Below are density of states near the Fermi level, mean nearest-neighbour distance and formation energy of 10 crystals of space group P4/mmm. None of the values is measured. They were computed in SIESTA 5.4.2 with PBE. Mean atomic mass is derived from the formula. It is not an output of the calculations.

| crystal | DOS within 0.2 eV of the Fermi level (states/eV per atom) | mean nearest-neighbour distance (Å) | mean atomic mass (u) | formation energy (eV/atom) |
|---|---|---|---|---|
| SrCaCd2O4 | 0.086 | 2.3157 | 52.1 | -1.8177 |
| BaCaCd2O4 | 0.092 | 2.3443 | 58.3 | -1.8052 |
| Ca2TiNbO6 | 0.216 | 2.1373 | 31.7 | -3.0047 |
| Ga2CuPt | 0.309 | 2.6973 | 99.5 | -0.2705 |
| Li3Ag2 | 0.326 | 2.7500 | 47.3 | -0.1915 |
| Zn2NiCu | 0.415 | 2.5341 | 63.2 | -0.2004 |
| Li6AsP | 0.458 | 2.7271 | 18.4 | -0.4742 |
| CsCu4S3 | 0.525 | 2.5022 | 60.4 | -0.4937 |
| TiRu2Mo | 0.781 | 2.6515 | 86.5 | -0.2825 |
| MnNi6Pt | 1.401 | 2.5379 | 75.3 | -0.0812 |

Li3Ag2 has the largest mean nearest-neighbour distance in the table: 2.7500 Å. Ca2TiNbO6 has the smallest: 2.1373 Å. The formation energy and the mean nearest-neighbour distance tend to rise together. Crystals with a higher formation energy mostly have a larger mean nearest-neighbour distance. Zn2NiCu goes against this trend. Its formation energy is higher than that of Li6AsP, -0.2004 eV/atom against -0.4742 eV/atom. Yet its mean nearest-neighbour distance is smaller, 2.5341 Å against 2.7271 Å.